Films with (001) faces: electron affinity, band gap and ionisation energy

This covers 9 films with (001) faces. The electron affinity, band gap and ionisation energy in the table were all obtained from HSE06 calculations in VASP. The crystal structures were relaxed beforehand with a different method, PBE.

\begin{tabular}{lrrrrr}
\hline
crystal & crystal structure & film & electron affinity (eV) & band gap (eV) & ionisation energy (eV) \\
\hline
Na2InCuP2(001) & P-4m2 & 14.2 Å & 1.76 & 0.80 & 2.6 \\
Ge(001) & diamond & 10.1 Å, H-capped & 3.30 & 1.81 & 5.1 \\
SnO2(001) & rutile & 4.9 Å & 5.58 & 1.83 & 7.4 \\
Mg2ZnO3(001) & – & 9 Å, Mg at the surface & 2.70 & 2.75 & 5.5 \\
Ba2TiO4(001) & I4/mmm & 20.2 Å & 0.98 & 3.16 & 4.1 \\
BiVO4(001) & I4\_1/a & 11.8 Å & 4.70 & 3.46 & 8.2 \\
HfO2(001) & I4\_1/amd & 10.6 Å & 1.83 & 5.11 & 6.9 \\
BiF3(001) & Pnma & 7.6 Å & 3.00 & 5.73 & 8.7 \\
RbBH4(001) & F-43m & 13.9 Å & 0.77 & 6.73 & 7.5 \\
\hline
\end{tabular}

The band gap ranges from 0.80 eV for Na2InCuP2(001) up to 6.73 eV for RbBH4(001). Broadly, the crystals with a larger band gap are the ones with a higher ionisation energy, though there are exceptions. A case that breaks the pattern is Ba2TiO4(001). Its band gap is larger than that of SnO2(001) (3.16 eV vs. 1.83 eV), and still its ionisation energy is lower, 4.1 eV against 7.4 eV for SnO2(001).